# Calculated volume per atom and elastic constant C11 for crystals of space group P-3m1

In this exercise we look at 9 crystals of space group P-3m1. Their volume per atom and elastic constant C11 were calculated with PBE, using VASP, and are listed in the table.

\begin{tabular}{lrr}
\hline
crystal & volume per atom (Å³) & C11 (GPa) \\
\hline
Sc2AlN3 & 10.51 & 424 \\
Zn2PbN2 & 14.30 & 188 \\
Cs2TiF6 & 19.76 & 38 \\
CdPb2S3 & 24.86 & 85 \\
Cd2SnSe3 & 24.98 & 90 \\
KAu3O2 & 25.26 & 22 \\
RbAu3O2 & 26.94 & 21 \\
Cs2CrAgCl6 & 31.31 & 20 \\
Rb2PtSi2 & 41.89 & 17 \\
\hline
\end{tabular}

On the whole, the elastic constant C11 is lower where the volume per atom is larger. The tendency does not hold for Cd2SnSe3 and Cs2TiF6: Cd2SnSe3 has the larger volume per atom, 24.98 Å³ against 19.76 Å³, but a higher elastic constant C11, 90 GPa against 38 GPa. The elastic constant C11 ranges from 17 GPa for Rb2PtSi2 to 424 GPa for Sc2AlN3.